We calculated the densities of 16 crystals that contain magnesium with PBE+D4, using VASP, and collect the results here. The column with the mean atomic mass needs no calculation, since it follows from the formula.

```
crystal            density (g/cm³)  mean atomic mass (u)
Mg3ZnO4 (Pm-3m)               4.40                 25.29
MgAlInO4 (R3m)                4.84                 32.87
MgCl2 (CdI2 type)             2.36                 31.74
MgH2O2 (P-3m1)                2.42                 11.66
LiMg7 (P-6m2)                 1.67                 22.13
MgCdS2 (R3m)                  3.52                 50.21
MgI2 (CdI2 type)              4.57                 92.70
MgTe (NiAs type)              4.93                 75.95
Mg3Cd3Sb4 (P-42m)             5.05                 89.72
MgBr2 (CdI2 type)             3.82                 61.37
Mg2BrCl3 (P3m1)               2.77                 39.14
MgZn (WC type)                4.12                 44.84
MgCdS2 (P3m1)                 3.51                 50.21
MgH2 (rutile)                 1.47                  8.77
MgAg (CsCl type)              6.13                 66.09
Mg3ZnO4 (P4/mmm)              4.40                 25.29
```

There is a tendency for the density and the mean atomic mass to rise together, so a higher density usually comes with a higher mean atomic mass. Compare MgAlInO4 and MgBr2. The density is higher for MgAlInO4 (4.84 g/cm³ against 3.82 g/cm³), but the mean atomic mass of MgAlInO4 is lower (32.87 u against 61.37 u), contrary to the trend. Although MgBr2 has heavier atoms than MgAlInO4, its density is lower. This is because its volume per atom is larger, 26.7 Å³ compared with 11.3 Å³. A similar density does not mean a similar mean atomic mass. For MgAlInO4 and MgTe the density is 4.84 g/cm³ and 4.93 g/cm³, but the mean atomic mass is 32.87 u and 75.95 u. Along MgCl2 2.36 g/cm³, MgBr2 3.82 g/cm³, MgI2 4.57 g/cm³, where one element moves down its group and the rest stays the same, the density goes up at every step.